The table below lists the mean nearest-neighbour distance and density of 11 crystals of space group P6/mmm, all calculated with MACE-MPA-0 in MACE.

<table>
<tr><th>crystal</th><th>mean nearest-neighbour distance (Å)</th><th>density (g/cm³)</th></tr>
<tr><td>Hg</td><td>3.262</td><td>11.08</td></tr>
<tr><td>CoSb</td><td>2.597</td><td>8.70</td></tr>
<tr><td>ThNi2</td><td>2.593</td><td>10.55</td></tr>
<tr><td>GaRh3Ge2</td><td>2.550</td><td>8.61</td></tr>
<tr><td>NbFe6Ge6</td><td>2.514</td><td>8.08</td></tr>
<tr><td>YIr3B2</td><td>2.347</td><td>14.07</td></tr>
<tr><td>YCo4B</td><td>2.256</td><td>7.49</td></tr>
<tr><td>ScB2</td><td>2.049</td><td>3.68</td></tr>
<tr><td>HfTiB4</td><td>2.009</td><td>7.99</td></tr>
<tr><td>FeB2</td><td>1.882</td><td>6.06</td></tr>
<tr><td>LiC6</td><td>1.566</td><td>2.20</td></tr>
</table>

The densities and mean nearest-neighbour distances broadly follow each other: where the density is higher, the mean nearest-neighbour distance is mostly larger too. One departure concerns YIr3B2 and CoSb. The density is 14.07 g/cm³ for YIr3B2 and 8.70 g/cm³ for CoSb, while the mean nearest-neighbour distance is 2.347 Å and 2.597 Å respectively, so the mean nearest-neighbour distance of YIr3B2 is smaller despite the higher density. The density is highest for YIr3B2 and lowest for LiC6, with values of 14.07 g/cm³ and 2.20 g/cm³ respectively.